The basal-plane Drude plasma energy, basal-plane product of resistivity and mean free path and density of states near the Fermi level shown here for 16 crystals of two elements were not measured but calculated, with PBEsol as implemented in GPAW.

```
crystal  structure  basal-plane Drude plasma energy (eV)  basal-plane product of resistivity and mean free path (×10⁻¹⁶ Ω m²)  DOS within 0.2 eV of the Fermi level (states/eV per atom)
CuRh         P-3m1                                  6.39                                                                6.198                                                        1.1
CoPt        P4/mmm                                  7.23                                                                5.599                                                        1.1
AlFe     CsCl type                                  5.88                                                                5.998                                                        1.1
PtRu2    CdI2 type                                  8.84                                                                3.876                                                        1.0
TiAl      I4_1/amd                                  2.63                                                               25.885                                                        0.6
V2C      CdI2 type                                  2.42                                                               24.480                                                        0.5
MnAl        P4/mmm                                  4.81                                                               11.671                                                        0.5
InBi        P4/mmm                                  8.52                                                                8.591                                                        0.5
WMo         P4/nmm                                  7.64                                                                7.530                                                        0.5
Zr2C          R-3m                                  4.20                                                               12.912                                                        0.5
Al4Co         I4/m                                  4.34                                                               15.390                                                        0.5
TaW2     CdI2 type                                  7.35                                                                8.637                                                        0.4
Ta2Si    CdI2 type                                  4.78                                                               13.275                                                        0.4
SiSn         I-4m2                                  9.50                                                                7.587                                                        0.4
Cu2Pt       I4/mmm                                  7.32                                                                7.337                                                        0.4
InBi        P4/nmm                                  4.36                                                               25.483                                                        0.3
```

Of the crystals in the table, SiSn had the highest basal-plane Drude plasma energy, at 9.50 eV, and V2C the lowest, at 2.42 eV. The basal-plane Drude plasma energy and the basal-plane product of resistivity and mean free path tended to move in opposite directions: where the basal-plane Drude plasma energy was higher, the basal-plane product of resistivity and mean free path was usually smaller. This did not hold for InBi (P4/mmm) and AlFe. The basal-plane Drude plasma energy of InBi (P4/mmm), 8.52 eV, exceeded that of AlFe, 5.88 eV, but the basal-plane product of resistivity and mean free path of InBi (P4/mmm) was larger, at 8.591 ×10⁻¹⁶ Ω m² against 5.998 ×10⁻¹⁶ Ω m². SiSn and CoPt also departed from the tendency: the basal-plane Drude plasma energy of SiSn was higher (9.50 eV compared with 7.23 eV), but its basal-plane product of resistivity and mean free path (7.587 ×10⁻¹⁶ Ω m²) was larger than the basal-plane product of resistivity and mean free path of CoPt (5.599 ×10⁻¹⁶ Ω m²). Averaged over the 3 crystals that contain platinum, the basal-plane Drude plasma energy was 7.80 eV, compared with 5.60 eV for the remaining crystals. A similar basal-plane Drude plasma energy did not imply a similar basal-plane product of resistivity and mean free path: Al4Co and InBi (P4/nmm), with 4.34 eV and 4.36 eV, had a basal-plane product of resistivity and mean free path of 15.390 ×10⁻¹⁶ Ω m² and 25.483 ×10⁻¹⁶ Ω m² respectively.